What follows are calculated work function and density of states near the Fermi level for 15 films that contain cobalt. I did the calculations in VASP at the PBE level.

| crystal | crystal structure | film | work function (eV) | DOS within 0.2 eV of the Fermi level (states/eV per atom) |
|---|---|---|---|---|
| FeCoNi2B2(110) | Fmm2 | 3.6 Å | 4.489 | 0.830 |
| Al6Co2CuIr3(10-10) | P-3m1 | 10.9 Å | 4.544 | 0.453 |
| TaCo2(10-10) | P6_3/mmc | 4.1 Å | 4.106 | 1.255 |
| BeCo(110) | CsCl type | 9.2 Å | 4.941 | 1.056 |
| CoPdSi2(001) | P2_1 | 9.3 Å | 4.721 | 0.589 |
| V2CoRuSi2(100) | Pmn2_1 | 7.4 Å | 4.662 | 0.834 |
| Co2Ni2AuPt(001) | – | 13 Å, Au at the surface | 5.047 | 1.307 |
| Co2Ir4P3(111) | – | 10 Å, Co at the surface | 4.221 | 0.851 |
| Al2Co(001) | P2/m | 19.0 Å | 4.396 | 0.588 |
| Co5Ni2(001) | – | 12 Å, Ni at the surface | 4.763 | 1.287 |
| CoNi2Si6(001) | Immm | 11.4 Å | 4.836 | 0.235 |
| Fe2Co(100) | Fmmm | 4.3 Å | 3.831 | 1.317 |
| Co2PdIrSi4(001) | – | 9 Å, Pd at the surface | 4.590 | 0.460 |
| Co3Ni2Si5(110) | – | 10 Å, Ni at the surface | 4.754 | 0.648 |
| TaCo3(0001) | R-3m | 10.4 Å | 5.018 | 1.584 |

There is no pattern I can make out linking density of states near the Fermi level to work function for these crystals.